We calculated the shear modulus, formation energy, maximum zone-centre phonon frequency without LO shift and mean nearest-neighbour distance of 13 crystals of space group Pmn2_1 with MACE-MPA-0, using MACE. The results are given in the table.

| crystal | shear modulus (GPa) | formation energy (eV/atom) | max. phonon at Γ, no LO shift (cm⁻¹) | mean nearest-neighbour distance (Å) |
|---|---|---|---|---|
| FeCo2WP2 | 96.0 | -0.486 | 416.5 | 2.234 |
| CoNiB2 | 109.3 | -0.309 | 678.5 | 1.955 |
| Co2W2BP | 139.4 | -0.452 | 518.1 | 2.233 |
| CoPtB2 | 63.6 | -0.131 | 650.2 | 1.942 |
| ScNbB2 | 129.4 | -0.648 | 601.1 | 2.144 |
| FeTeSe | 69.5 | -0.244 | 241.5 | 2.418 |
| CoCuSi2 | 57.0 | -0.234 | 344.9 | 2.281 |
| GeSn2C | 32.2 | 0.493 | 456.4 | 2.319 |
| CoPdGe2 | 52.4 | -0.292 | 242.3 | 2.409 |
| Zn2TeSe | 21.7 | -0.588 | 191.7 | 2.540 |
| Mn2AsP | 97.8 | -0.479 | 332.2 | 2.307 |
| Ti2CoNiSi2 | 83.2 | -0.853 | 407.4 | 2.396 |
| CoAuGe2 | 32.2 | 0.017 | 228.4 | 2.459 |

Crystals with a higher shear modulus mostly have a smaller mean nearest-neighbour distance. For Mn2AsP and CoPtB2 the order is not as expected. Mn2AsP has a higher shear modulus (97.8 GPa against 63.6 GPa) and a larger mean nearest-neighbour distance (2.307 Å against 1.942 Å). At 139.4 GPa, the shear modulus of Co2W2BP is the highest in the set. The shear modulus of Zn2TeSe is the lowest, at 21.7 GPa.